## Overview of shear modulus and volume per atom for crystals that contain tungsten

The table below gives the shear modulus and volume per atom of 12 crystals that contain tungsten, all calculated with PBE in the unnamed code.

```
crystal    structure  shear modulus (GPa)  volume per atom (Å³)
WMoN2          P-3m1                  232                 10.14
WMo3N4          C2/m                  228                 10.10
W3MoSi8         Cmmm                  187                 13.65
W2MoSi6         Fmmm                  187                 13.64
WMoSi4          Cmmm                  185                 13.63
Ru6WMo         P-6m2                  169                 14.27
WO2           rutile                  152                 11.24
Ti2NbRu4W       Pmmm                   94                 15.02
NbVW2           C2/m                   72                 15.90
HfPdWSi         Pmmm                   71                 16.14
WSn2          P6_422                   66                 19.93
Rb2WCl6        Fm-3m                    5                 29.68
```

Of all the crystals here, Rb2WCl6 has the largest volume per atom (29.68 Å³) and WMo3N4 the smallest (10.10 Å³). If you compare two crystals, the one with the higher shear modulus usually has the smaller volume per atom. W3MoSi8 has a higher shear modulus than WO2 (187 GPa against 152 GPa), but its volume per atom, 13.65 Å³, is larger than that of WO2, 11.24 Å³. If you take the 6 crystals that contain molybdenum, their mean volume per atom comes to 12.57 Å³, against 17.98 Å³ for the remainder.